# Crystals that contain caesium: band gap, density, effective electron mass and mean nearest-neighbour distance

The table below lists the band gap, density, effective electron mass and mean nearest-neighbour distance of 7 crystals that contain caesium. All values were calculated with PBE+D4 in CP2K.

| crystal | structure | band gap (eV) | density (g/cm³) | electron mass (mₑ) | mean nearest-neighbour distance (Å) |
|---|---|---|---|---|---|
| CsAgO | I4/mmm | 1.50 | 5.144 | 0.501 | 2.3867 |
| Cs3RbH4 | Pm-3m | 1.80 | 3.327 | 0.479 | 3.1230 |
| CsRbH2 | P4/mmm | 2.11 | 3.122 | 0.479 | 3.0811 |
| CsH | rock salt | 2.28 | 3.529 | 0.448 | 3.1584 |
| CsRb3H4 | Pm-3m | 2.48 | 2.913 | 0.478 | 3.0375 |
| Cs2CaH2Cl2 | P4/mmm | 3.81 | 2.771 | 1.209 | 2.7814 |
| Cs2Rb2BrCl3 | P4mm | 4.62 | 3.669 | 0.347 | 3.5362 |

- The mean nearest-neighbour distance and the effective electron mass tend to move in opposite directions, so a larger mean nearest-neighbour distance usually comes with a smaller effective electron mass.
- Cs3RbH4 and CsRb3H4 go against this tendency. Cs3RbH4 has the larger mean nearest-neighbour distance of the two (3.1230 Å against 3.0375 Å), but its effective electron mass (0.479 mₑ) is larger than that of CsRb3H4 (0.478 mₑ).
- The largest effective electron mass is found for Cs2CaH2Cl2 and the smallest for Cs2Rb2BrCl3, with values of 1.209 mₑ and 0.347 mₑ.